The following table summarizes the effective electron mass and formation energy of 10 crystals of space group Pmm2, as calculated with GPAW at the PBEsol level. Unlike the other columns, the mean atomic mass is determined by the composition alone and was not calculated.

| crystal | electron mass (mₑ) | formation energy (eV/atom) | mean atomic mass (u) |
|---|---|---|---|
| Rb2Li2SeS | 0.28 | -1.210 | 49.3 |
| Sr2HfTiO6 | 1.49 | -3.286 | 49.8 |
| Cd4TeSe2S | 0.05 | -0.520 | 95.9 |
| Mg4Te2SeS | 0.22 | -1.036 | 57.9 |
| BeCdSeS | 0.18 | -0.699 | 58.1 |
| Si3SnC4 | 0.29 | 0.063 | 31.4 |
| ScTaPb2O6 | 0.31 | -2.396 | 73.6 |
| TiSi2Ge4SnO16 | 1.09 | -2.112 | 32.1 |
| CsRbAu2Te2 | 0.38 | -0.639 | 144.6 |
| NbPb2SbO6 | 0.50 | -1.658 | 72.5 |

In most cases, the formation energy is lower where the effective electron mass is larger. This tendency does not hold for Si3SnC4 and BeCdSeS. Although Si3SnC4 has the larger effective electron mass of the two (0.29 mₑ against 0.18 mₑ), its formation energy, 0.063 eV/atom, is higher than that of BeCdSeS, -0.699 eV/atom. For the 4 crystals that contain oxygen, the formation energy averages -2.363 eV/atom, against -0.673 eV/atom for all other entries. Of all entries, Si3SnC4 shows the highest formation energy (0.063 eV/atom) and Sr2HfTiO6 the lowest (-3.286 eV/atom).